VASP 6.6.1 calculations at the mBJ level provide the minimum direct gaps listed here for 8 crystals of two elements. Before these calculations, all structures were relaxed with PBE. Mean atomic masses in the table follow from the formulas and are not results of the calculations.

| crystal | structure | minimum direct gap (eV) | mean atomic mass (u) |
|---|---|---|---|
| MgC2 | I4/mmm | 4.044 | 16 |
| MgS | wurtzite | 4.987 | 28 |
| GeO2 | Pbcn | 3.302 | 35 |
| SnO2 | P3_221 | 3.833 | 50 |
| Si3Sn | R3m | 0.823 | 51 |
| WO3 | Cmcm | 2.321 | 58 |
| AlSb | wurtzite | 1.480 | 74 |
| InSb | wurtzite | 0.172 | 118 |

Where the minimum direct gap is larger, the mean atomic mass tends to be lower. Compared with MgC2, MgS has the larger minimum direct gap (4.987 eV against 4.044 eV), yet its mean atomic mass, at 28 u against 16 u, is higher. The largest minimum direct gap in the table belongs to MgS (4.987 eV), the smallest to InSb (0.172 eV).